**Crystals that contain silicon compared by volume per atom and density**

Here we compare 13 crystals that contain silicon. We calculate their volume per atom and density with PET-OMAD-S, using UPET.

| crystal | volume per atom (Å³) | density (g/cm³) |
|---|---|---|
| Hf3SiO8 (C2/m) | 11.125 | 8.602 |
| LuPtSi (Pnma) | 17.461 | 12.621 |
| SiPbS3 (R3c) | 26.650 | 4.131 |
| Si2Ge4SnPb (Cm) | 25.185 | 5.543 |
| Au3Si (Fm-3m) | 16.622 | 15.460 |
| Si3Ge4Sn2C (Imm2) | 21.159 | 4.899 |
| SiGeSn2 (P3m1) | 27.619 | 5.082 |
| Ti2Si3Ge (P2/c) | 14.209 | 4.920 |
| Ru2Si (Pnma) | 12.833 | 9.930 |
| SiO2 (Fddd) | 13.860 | 2.400 |
| SiGe (zinc blende) | 21.204 | 3.944 |
| Si7Ge4SnC4 (P3m1) | 15.125 | 4.487 |
| HfTiSi2 (Pmc2_1) | 15.710 | 7.466 |

Here the density gives no clear guide to the volume per atom. To get the density, take the mean atomic mass in u, divide it by the volume per atom in Å³, and multiply by 1.6605. The result is in g/cm³. On average, the density is 4.812 g/cm³ for the 6 crystals that contain germanium and 8.659 g/cm³ for the others.